The workflow computed band gaps for 11 crystals that contain potassium. It used r2SCAN as the method and Quantum ESPRESSO 7.5 as the program. The results are collected in the following table. The crystal structures were relaxed beforehand with PBEsol. The chemical formula alone gives the mean atomic mass. It is listed for reference, not as a calculated result.

```
crystal,structure,band gap (eV),mean atomic mass (u)
KScTi2O6,Pmm2,3.5,27.58
K2PdCl4,P4/mmm,1.7,46.63
K2PdBr3Cl,Amm2,1.4,65.68
K2S3,Cmc2_1,1.6,34.88
K2PdC2,P-3m1,1.5,41.73
K2ZnC2O6,R-3m,3.7,23.96
K2TaNbO6,R3m,2.3,44.80
RbKMg2F6,P4/mmm,8.3,28.72
K2ZnCdO3,P2_1,1.4,43.43
K4AgAuP2,C2/m,1.3,65.40
K2MgF4,I4/mmm,7.5,25.50
```

Crystals with a larger band gap mostly have a lower mean atomic mass. The tendency does not hold for every pair. For K2PdCl4, the band gap is larger than for K2PdC2 (1.7 eV and 1.5 eV), but the mean atomic mass is higher (46.63 u and 41.73 u).

A further exception concerns K2TaNbO6 and K2S3. Of the two, K2TaNbO6 has the larger band gap: 2.3 eV compared with 1.6 eV. Yet the mean atomic mass of K2TaNbO6 is higher than that of K2S3: 44.80 u compared with 34.88 u. The largest band gap in the table is that of RbKMg2F6, 8.3 eV. The smallest is that of K4AgAuP2, 1.3 eV.